14 films with (100) faces that contain germanium with their net spin moment per atom and mean nearest-neighbour distance, calculated with PBE in GPAW.

| crystal | crystal structure | film | net moment per atom (μB) | mean nearest-neighbour distance (Å) |
|---|---|---|---|---|
| Na2Mn3Al5Ge5(100) | – | 10 Å, Na at the surface | 0.46 | 2.587 |
| Mn3Cr2Al5Ge5(100) | – | 10 Å, Cr at the surface | 0.74 | 2.517 |
| MgMnGe(100) | P4/nmm | 3.9 Å | 1.11 | 2.541 |
| MnAlGe(100) | – | 10 Å, Mn at the surface | 0.77 | 2.510 |
| Mn2FeGe(100) | Ama2 | 4.2 Å | 2.18 | 2.499 |
| CeCu2SiGe(100) | I4mm | 4.1 Å | 0.16 | 2.508 |
| Al2Co3Ge(100) | – | 8 Å, Ge at the surface | 0.33 | 2.440 |
| CeCuAgGe2(100) | I-4m2 | 4.2 Å | 0.14 | 2.593 |
| Fe2SiGe(100) | P2_1 | 13.7 Å | 0.59 | 2.351 |
| Mn3Al5Fe2Ge5(100) | – | 10 Å, Fe at the surface | 0.69 | 2.488 |
| CrGeTe2(100) | Pnnm | 10.2 Å | 1.00 | 2.782 |
| MnGeSn(100) | P4/nmm | 4.3 Å | 1.17 | 2.653 |
| MnGaGe(100) | P4/nmm | 7.9 Å | 0.87 | 2.505 |
| LaMnFeGe2(100) | I-4m2 | 4.1 Å | 0.99 | 2.501 |

Net spin moment per atom shows no clear dependence on mean nearest-neighbour distance among these crystals. Net spin moment per atom ranges from 0.14 μB for CeCuAgGe2(100) to 2.18 μB for Mn2FeGe(100).